This entry collects the density of states near the Fermi level and lattice parameter a of 9 crystals of space group P4/mmm that contain platinum. The values are results of HSE06 calculations performed with the unnamed plane-wave code.

| crystal | DOS within 0.2 eV of the Fermi level (states/eV per atom) | a (Å) |
|---|---|---|
| Pt4SiGe | 0.2 | 3.95 |
| NiPt2Sn | 0.2 | 3.93 |
| Al2CuPt3 | 0.2 | 3.15 |
| CdPt | 0.2 | 2.99 |
| AgPt5 | 0.9 | 2.79 |
| PdPt | 1.1 | 2.78 |
| NiPt | 0.4 | 2.74 |
| PtRh | 1.3 | 2.73 |
| Pt3Ru | 0.8 | 2.73 |

With respect to lattice parameter a, NiPt and PtRh are almost alike, at 2.74 Å and 2.73 Å. With respect to density of states near the Fermi level, they are not: 0.4 states/eV per atom against 1.3 states/eV per atom. As a rule, the lattice parameter a and the density of states near the Fermi level move in opposite directions in this table, although individual crystals may depart from this.

Compare AgPt5 and NiPt: the lattice parameter a is larger for AgPt5 (2.79 Å against 2.74 Å), whereas the density of states near the Fermi level of AgPt5 is higher (0.9 states/eV per atom against 0.4 states/eV per atom). This does not follow the tendency. The same irregularity appears in the comparison of PdPt with Pt3Ru. Here the lattice parameter a of PdPt (2.78 Å) is larger than that of Pt3Ru (2.73 Å), and yet the density of states near the Fermi level of PdPt is higher, 1.1 states/eV per atom against 0.8 states/eV per atom.